### Values of defect formation energy and outward shift of the neighbours in point defects in crystals that contain gallium

For 12 point defects in crystals that contain gallium, the table reports the defect formation energy and outward shift of the neighbours as calculated with PET-OMat-S in UPET.

| crystal | crystal structure | defect | defect formation energy (eV) | mean outward shift of neighbours (Å) |
|---|---|---|---|---|
| AlGa2Sb3 | P3m1 | Sb vacancy (site 2 of 6), cell of 35 atoms | 2.6 | −0.34 |
| AlGaIn2As4 | Pmm2 | Al vacancy, cell of 31 atoms | 3.4 | −0.26 |
| AlGa2InSb4 | Pmm2 | Al-on-In antisite, −2.25% biaxial strain in the (100) plane, cell of 32 atoms | −0.3 | −0.12 |
| TiGa5Co | P4/mmm | Co-on-Ga antisite (12-fold site), cell of 28 atoms | −0.8 | −0.07 |
| Ga3AsP2 | Cm | P-on-As antisite (site 2 of 2), cell of 36 atoms | −0.2 | −0.07 |
| Ta6GaPb | Pm-3 | Ga vacancy, cell of 31 atoms | 4.1 | 0.00 |
| Al2GaN3 | P3m1 | N vacancy (next to 4 Al), +2% biaxial strain in the (0001) plane, cell of 23 atoms | 4.5 | 0.01 |
| AlGaSbP | Pmm2 | P-on-Ga antisite, cell of 32 atoms | 1.7 | 0.02 |
| GaPb3 | P6_3/mmc | Pb-on-Ga antisite, cell of 24 atoms | −0.2 | 0.05 |
| AlGa2P3 | P3m1 | Ga-on-P antisite (site 1 of 6), cell of 36 atoms | 2.5 | 0.09 |
| GaInAsP | P3m1 | In-on-Ga antisite (next to 1 As and 3 P), cell of 32 atoms | 0.1 | 0.12 |
| GaCuO2 | R-3m | Ga vacancy, cell of 27 atoms | 5.8 | 0.20 |

At 5.8 eV, the defect formation energy of the Ga vacancy in GaCuO2 is the highest in the table. The lowest defect formation energy belongs to the Co-on-Ga antisite in TiGa5Co, with −0.8 eV. The outward shift of the neighbours and the defect formation energy show no clear relation in this table. Each defect is neutral, and its energy counts atoms as exchanged with the pure elements.